# Calculated densities of states near the Fermi level for crystals of two elements

SIESTA was used with PBE to calculate densities of states near the Fermi level. The calculations cover 10 crystals of two elements. The table below gives the results. Before these calculations, the structures had been relaxed with PBEsol. The mean atomic mass is fixed by the composition. The calculations play no part in it.

```
crystal        mean atomic mass (u)  DOS within 0.2 eV of the Fermi level (states/eV per atom)
TaMo3 (Pm-3n)                 117.2                                                      0.762
NiPt (P4/mmm)                 126.9                                                      1.975
InAu3 (Pmmn)                  176.4                                                      0.302
Mg3N (P6_322)                  21.7                                                      0.409
TaN (P-62m)                    97.5                                                      0.093
Mg3Cd5 (P3m1)                  79.4                                                      0.343
CdAu (Pnma)                   154.7                                                      0.272
TiO (Pm-3m)                    31.9                                                      0.835
Ge3Pb (P3m1)                  106.3                                                      0.129
PdPt (P4/mmm)                 150.8                                                      1.806
```

In this table, the density of states near the Fermi level and the mean atomic mass show no clear relation. Of all crystals in the table, NiPt has the highest density of states near the Fermi level, with 1.975 states/eV per atom. TaN has the lowest, with 0.093 states/eV per atom.